# Computed elastic constant C12 and longitudinal speed of sound, crystals that contain platinum

Below are elastic constant C12 and longitudinal speed of sound of 15 crystals that contain platinum. All values come from MACE-MPA-0 calculations run in MACE. Some of these crystals exist only on paper, and the calculations do not tell which of them can be made.

```
crystal          structure  C12 (GPa)  longitudinal speed of sound (km/s)
K2PtH6               Fm-3m       15.5                               3.191
Na2PtH6              Fm-3m       23.4                               3.823
Fe12PdPt3           I4/mmm       75.0                               4.500
Ga2Pt         antifluorite       82.2                               3.302
SrCaPt3O8              R3m      110.7                               4.610
CaZnPt3O8              R3m      111.8                               4.466
Al2CuPt2              P3m1      117.8                               4.390
Co2PtRuSi8          P4/mmm      119.9                               5.835
CoPtSi4               R-3m      121.8                               5.652
ZrPtGe2             P4/nmm      123.6                               4.824
CoNiPtSi6             P3m1      126.9                               5.850
Co2PtRu2Si10           R3m      134.1                               5.557
Al3NiPtRu             P4mm      149.5                               5.682
MnFeNi9Pt             P4mm      161.2                               5.769
FeCo3Pt4             P-4m2      207.8                               4.859
```

The elastic constant C12 is highest for FeCo3Pt4 and lowest for K2PtH6, at 207.8 GPa and 15.5 GPa. As a rule, though not without exceptions, a crystal with a higher elastic constant C12 also has a higher longitudinal speed of sound.

The comparison between FeCo3Pt4 and Co2PtRuSi8 breaks the pattern. The elastic constant C12 is 207.8 GPa for FeCo3Pt4 and 119.9 GPa for Co2PtRuSi8, but the longitudinal speed of sound of FeCo3Pt4, 4.859 km/s, is lower than the 5.835 km/s found for Co2PtRuSi8. Crystals that contain cobalt, 5 in all, show a mean elastic constant C12 of 142.1 GPa. For the others the mean is 97.1 GPa.